We look at the minimum direct gap and ionisation energy of 11 films with (0001) faces. The numbers are calculated, not measured. The method is HSE06@PBE, and the program is GPAW 26.7.0. The atomic positions and cells had already been relaxed with PBEsol.

```
crystal          crystal structure                     film  minimum direct gap (eV)  ionisation energy (eV)
Lu2O3(0001)                  P-3m1                   11.3 Å                    5.911                   7.995
In2O3(0001)                   R-3c                    7.3 Å                    3.007                   7.904
Y3GaO6(0001)                     –  10 Å, Ga at the surface                    5.593                   7.638
Si7Se2O12(0001)                  –  13 Å, Se at the surface                    3.623                   7.173
Al2O3(0001)                   R-3c                    4.3 Å                    5.055                   6.885
Si15P2N18(0001)                  –    7 Å, P at the surface                    3.075                   6.715
Sn3N4(0001)                 P6_3/m                    6.9 Å                    0.819                   6.002
Si(0001)                  P6_3/mmc          9.5 Å, H-capped                    2.172                   4.945
Bi2O3(0001)                   R-3c                    9.2 Å                    3.163                   4.910
C(0001)                   P6_3/mmc         14.6 Å, H-capped                    2.971                   3.683
Rb3Sb(0001)               P6_3/mmc                    5.6 Å                    0.968                   2.403
```

The range of the minimum direct gap runs from 0.819 eV for Sn3N4(0001) to 5.911 eV for Lu2O3(0001). A larger minimum direct gap usually means a higher ionisation energy in this table. The link is a tendency, not an exact one. Compare Al2O3(0001) with In2O3(0001). The minimum direct gap of Al2O3(0001) is larger, 5.055 eV against 3.007 eV. But the ionisation energy of Al2O3(0001) is lower, 6.885 eV against 7.904 eV. The 6 crystals that contain oxygen have a mean minimum direct gap of 4.392 eV. The others have a mean of 2.001 eV. The minimum direct gap of In2O3(0001) is 3.007 eV, and that of C(0001) is 2.971 eV. These are close. The ionisation energy is not: 7.904 eV for In2O3(0001), 3.683 eV for C(0001).